## Computed minimum optical phonon frequency and longitudinal speed of sound for crystals of space group Pmm2

For 18 crystals of space group Pmm2, the minimum optical phonon frequency and longitudinal speed of sound given below were calculated with MACE-MPA-0 in MACE 0.3.16.

| crystal | min. optical phonon at Γ (cm⁻¹) | longitudinal speed of sound (km/s) |
|---|---|---|
| CrFeCoNi | 110.89 | 5.9 |
| Ni6Sn2BiSb | 47.65 | 4.3 |
| Fe2Ni6Pd3Pt | 78.00 | 5.3 |
| MnFe2Ni5Pd4 | 85.75 | 5.5 |
| InBSbAs | 60.54 | 3.5 |
| FeCo2Ni4Cu | 142.01 | 6.0 |
| GaIn3As3N | 39.59 | 4.1 |
| CuAu2Pd3Sn2 | 45.42 | 3.4 |
| TiTa2NbSi8 | 57.96 | 6.6 |
| Sc2GaAuGe2 | 41.83 | 4.1 |
| Al4As3P | 91.20 | 6.4 |
| TaPtIrW | 56.31 | 4.8 |
| Zr2HfTiN4 | 103.73 | 7.2 |
| Ni2AgAu | 77.12 | 4.0 |
| Zn4TeSeS2 | 44.09 | 4.3 |
| PtIrW2 | 86.36 | 5.2 |
| TaNbSiC | 70.35 | 4.9 |
| HfTiNb2N4 | 124.83 | 7.6 |

Among these crystals, the longitudinal speed of sound is highest for HfTiNb2N4 (7.6 km/s) and lowest for CuAu2Pd3Sn2 (3.4 km/s). Ordered by longitudinal speed of sound, the crystals fall roughly into the same order of minimum optical phonon frequency. TiTa2NbSi8 is an exception: its longitudinal speed of sound is higher than that of PtIrW2 (6.6 km/s against 5.2 km/s), yet its minimum optical phonon frequency is lower (57.96 cm⁻¹ against 86.36 cm⁻¹).